**Crystals that contain ruthenium: calculated volume per atom and density**

For 9 crystals that contain ruthenium, the table gives the volume per atom and density as we calculate them with r2SCAN, using the unnamed plane-wave code. We add the mean atomic mass from the formula. It is not a result of the calculations.

```
crystal,structure,volume per atom (Å³),mean atomic mass (u),density (g/cm³)
RuBi,zinc blende,27.6,155,9.3
RuTe,Imm2,25.0,114,7.6
RuSb,rock salt,19.2,111,9.6
LaRuAsO,P4/nmm,18.2,83,7.5
RuSi,CsCl type,12.4,65,8.7
NbRu,P4/mmm,15.8,97,10.2
Al2Ru,I4/mmm,13.7,52,6.3
CdRu2,cubic Laves,16.1,105,10.8
NaRu3,Cu3Au type,14.4,82,9.4
```

Of all entries, RuBi shows the largest volume per atom (27.6 Å³) and RuSi the smallest volume per atom (12.4 Å³). Crystals with a higher mean atomic mass mostly have a larger volume per atom as well. The tendency does not hold for RuSi and Al2Ru. Although RuSi has the higher mean atomic mass of the two, 65 u against 52 u, its volume per atom of 12.4 Å³ is smaller than the 13.7 Å³ of Al2Ru.